### Table of mean nearest-neighbour distance and surface energy for films with (001) faces

Calculated values of the mean nearest-neighbour distance and surface energy for 8 films with (001) faces are collected in the table. The calculations used PET-OMAD-S in UPET.

| crystal | crystal structure | film | mean nearest-neighbour distance (Å) | surface energy (J/m²) |
|---|---|---|---|---|
| AlMoB(001) | Cmcm | 7.7 Å | 2.1254 | 2.840 |
| ScC(001) | rock salt | 13.9 Å | 2.3015 | 1.376 |
| MgO(001) | rock salt | 12.6 Å | 2.1037 | 0.963 |
| ZnSi2SnO6(001) | C2/c | 7.7 Å | 1.6980 | 0.776 |
| PtSn4(001) | Ccce | 6.4 Å | 2.6362 | 0.764 |
| PdSn4(001) | Ccce | 6.4 Å | 2.6346 | 0.742 |
| Al2Ga(001) | C2/m | 4.7 Å | 2.8325 | 0.736 |
| NaReO4(001) | I4_1/a | 8.7 Å | 1.8588 | 0.188 |

Looking at the surface energy column, the highest value belongs to AlMoB(001) (2.840 J/m²) and the lowest to NaReO4(001) (0.188 J/m²). Sorting by surface energy does not bring the mean nearest-neighbour distance into any recognisable order for this set. Although ZnSi2SnO6(001) and PtSn4(001) match closely in surface energy, at 0.776 J/m² and 0.764 J/m², their mean nearest-neighbour distance is clearly different, 1.6980 Å against 2.6362 Å.